This table collects maximum zone-centre phonon frequency without LO shift and formation energy for 10 crystals that contain calcium, each calculated with SevenNet-0 in SevenNet 0.13.0.

| crystal | max. phonon at Γ, no LO shift (cm⁻¹) | formation energy (eV/atom) |
|---|---|---|
| BaCaHf2O6 (Fm-3m) | 823.01 | −3.35 |
| Ba2CaZr3O9 (P-3m1) | 792.59 | −3.21 |
| NaCa2LaTi4O12 (P-42m) | 785.27 | −3.12 |
| Ca3PF3 (Pm-3m) | 388.42 | −2.63 |
| Ca2TaSnO6 (P4/mmm) | 686.45 | −2.45 |
| Ba2CaSn3O9 (P-3m1) | 739.25 | −2.19 |
| CaSn2PbO6 (P4/mmm) | 744.41 | −1.76 |
| CaCu2Sn2 (Cmcm) | 208.64 | −0.31 |
| CaCu2Sn2 (I4/mmm) | 166.70 | −0.28 |
| SrCa6Sn (P4/mmm) | 161.66 | −0.18 |

The highest formation energy in the table belongs to SrCa6Sn, at −0.18 eV/atom, and the lowest to BaCaHf2O6, at −3.35 eV/atom. On the whole, maximum zone-centre phonon frequency without LO shift runs against formation energy: where the formation energy is higher, the maximum zone-centre phonon frequency without LO shift tends to be lower. The trend does not hold for CaSn2PbO6 and Ca3PF3. Although the formation energy of CaSn2PbO6 is higher (−1.76 eV/atom versus −2.63 eV/atom), its maximum zone-centre phonon frequency without LO shift is higher (744.41 cm⁻¹ versus 388.42 cm⁻¹).